A table of mean nearest-neighbour distance and maximum atomic spin moment for crystals that contain manganese

This table summarizes mean nearest-neighbour distance and maximum atomic spin moment of 12 crystals that contain manganese, as computed at the r2SCAN level with the unnamed plane-wave code.

```json
[
  {"crystal": "Mn3CdTe4", "structure": "P-43m", "mean nearest-neighbour distance (Å)": 2.767, "max. spin moment of an atom (μB)": 4.609},
  {"crystal": "Na6MnCl8", "structure": "Fm-3m", "mean nearest-neighbour distance (Å)": 2.682, "max. spin moment of an atom (μB)": 4.474},
  {"crystal": "MnWO4", "structure": "P2/c", "mean nearest-neighbour distance (Å)": 1.884, "max. spin moment of an atom (μB)": 4.286},
  {"crystal": "RbK2Mn2F7", "structure": "I4/mmm", "mean nearest-neighbour distance (Å)": 2.248, "max. spin moment of an atom (μB)": 4.204},
  {"crystal": "Li4Nb3Mn3Te2O16", "structure": "Cm", "mean nearest-neighbour distance (Å)": 1.936, "max. spin moment of an atom (μB)": 4.101},
  {"crystal": "LiVMnO4", "structure": "Cmcm", "mean nearest-neighbour distance (Å)": 1.803, "max. spin moment of an atom (μB)": 4.078},
  {"crystal": "MnPt", "structure": "P4/mmm", "mean nearest-neighbour distance (Å)": 2.717, "max. spin moment of an atom (μB)": 4.027},
  {"crystal": "MnZn5O6", "structure": "Cm", "mean nearest-neighbour distance (Å)": 1.975, "max. spin moment of an atom (μB)": 3.962},
  {"crystal": "Mn5Ge2", "structure": "C2/c", "mean nearest-neighbour distance (Å)": 2.574, "max. spin moment of an atom (μB)": 3.782},
  {"crystal": "MnPbPF", "structure": "P4/nmm", "mean nearest-neighbour distance (Å)": 2.447, "max. spin moment of an atom (μB)": 3.246},
  {"crystal": "La2MnCdO6", "structure": "R3", "mean nearest-neighbour distance (Å)": 2.042, "max. spin moment of an atom (μB)": 2.668},
  {"crystal": "BaMnO3", "structure": "cubic perovskite", "mean nearest-neighbour distance (Å)": 2.118, "max. spin moment of an atom (μB)": 2.584}
]
```

Across the set, mean nearest-neighbour distance spans 1.803 Å (LiVMnO4) to 2.767 Å (Mn3CdTe4). No clear relation between mean nearest-neighbour distance and maximum atomic spin moment is apparent in this table.